We calculate lattice parameter a and bulk modulus for 8 crystals with the zinc-blende structure that contain carbon with LDA, using GPAW 26.7.0, and list them below.

```
crystal,a (Å),bulk modulus (GPa)
SnC,4.9829,145
ZrC,4.9959,161
HfC,4.9620,173
TiC,4.6473,183
GeC,4.5427,201
SiC,4.3353,230
TaC,4.7546,247
WC,4.6233,291
```

Of all entries, SiC shows the smallest lattice parameter a, 4.3353 Å, and ZrC the largest lattice parameter a, 4.9959 Å. Crystals with a larger lattice parameter a tend to have a lower bulk modulus. Exceptions exist, among them TaC and GeC. The lattice parameter a of TaC is larger (4.7546 Å versus 4.5427 Å), while its bulk modulus is higher (247 GPa versus 201 GPa).